## Calculated densities of states near the Fermi level of crystals that contain tin

Using SIESTA 5.4.2 at the LDA level, we obtain the densities of states near the Fermi level for 11 crystals that contain tin. The table below summarizes them. Before these calculations, we relax the crystal structures with r2SCAN+rVV10. The mean atomic mass does not come from the calculations. It follows directly from the formula. Calculations of this kind do not show whether all of these crystals can be made. Some of them exist only on paper.

```
crystal,structure,mean atomic mass (u),DOS within 0.2 eV of the Fermi level (states/eV per atom)
Si2SnC3,P3m1,35,0.15
Si4Ge2SnC3,R3m,41,0.19
Si4Ge2SnC3,Imm2,41,0.17
TiSn2S6,P-31m,53,0.16
ZnCuSn2O4,P4mm,54,0.25
Sn2C3,R3m,55,0.16
GeSn4C3,R3m,73,0.15
TaSn2Se4S2,P3m1,89,0.29
CdSnSe2,P-6m2,97,0.22
Sn2TeSe3,P3m1,100,0.52
SnTe2,P6_3mc,125,0.48
```

For the 5 crystals that contain carbon, the density of states near the Fermi level averages 0.16 states/eV per atom. The remaining crystals average 0.32 states/eV per atom. As a rule, though not without exception, the crystals with the higher mean atomic mass also show the higher density of states near the Fermi level. Compare GeSn4C3 with Si4Ge2SnC3 (R3m). The mean atomic mass of GeSn4C3 is higher (73 u against 41 u), while its density of states near the Fermi level is lower (0.15 states/eV per atom against 0.19 states/eV per atom).